## Computed Debye temperature and mean nearest-neighbour distance of crystals that contain palladium

Here are Debye temperature and mean nearest-neighbour distance for 18 crystals that contain palladium. The calculations used PET-OMat-S and were carried out in UPET. Mean atomic masses were not calculated by the method. They are taken from the formula.

| crystal | structure | mean atomic mass (u) | elastic Debye temperature (K) | mean nearest-neighbour distance (Å) |
|---|---|---|---|---|
| Ti2V2PdSi3 | Pm | 48.5 | 442.88 | 2.4729 |
| Pd2Sb2PCl | P2_1 | 87.1 | 206.47 | 2.5391 |
| SrPdPt | P-4m2 | 129.7 | 234.05 | 2.9384 |
| Zn2Al2Pd5Pt7 | I-42m | 130.1 | 258.34 | 2.7488 |
| Co2NiPdSi4 | P1 | 49.4 | 449.27 | 2.3599 |
| PdIr4 | C2/m | 175.1 | 382.08 | 2.7040 |
| MnCuPd2 | Pmmm | 82.8 | 309.77 | 2.6582 |
| Fe2PdPt | Pmm2 | 103.3 | 323.07 | 2.6643 |
| ZnPd | P4/mmm | 85.9 | 312.67 | 2.6712 |
| CuPd3 | Cu3Au type | 95.7 | 287.43 | 2.7374 |
| Fe2Ni5Pd | I4/mmm | 63.9 | 456.27 | 2.5446 |
| Mn2Ni3Pd2Pt | Pmm2 | 86.7 | 368.98 | 2.6038 |
| MnNi6Pd | P4/mmm | 64.2 | 439.20 | 2.5170 |
| MnAlNiPd | P4mm | 61.8 | 347.44 | 2.5401 |
| Mn2Ni4PdPt | Pmm2 | 80.8 | 393.30 | 2.5490 |
| PdRuGe | half-Heusler | 93.4 | 313.73 | 2.5116 |
| Sr2Au3PdGe4 | I2_12_12_1 | 116.3 | 189.97 | 2.7600 |
| Zr2FePd3 | R-3m | 92.9 | 325.24 | 2.7068 |

- Where the Debye temperature is higher, the mean atomic mass is usually lower.
- PdIr4 and Pd2Sb2PCl are one exception to this. The Debye temperature of PdIr4 is higher (382.08 K against 206.47 K). Its mean atomic mass is higher (175.1 u against 87.1 u).
- The Debye temperature ranges from 189.97 K for Sr2Au3PdGe4 to 456.27 K for Fe2Ni5Pd.
- The mean Debye temperature is 409.08 K for the 6 crystals that contain nickel. For the remaining crystals it is 298.81 K.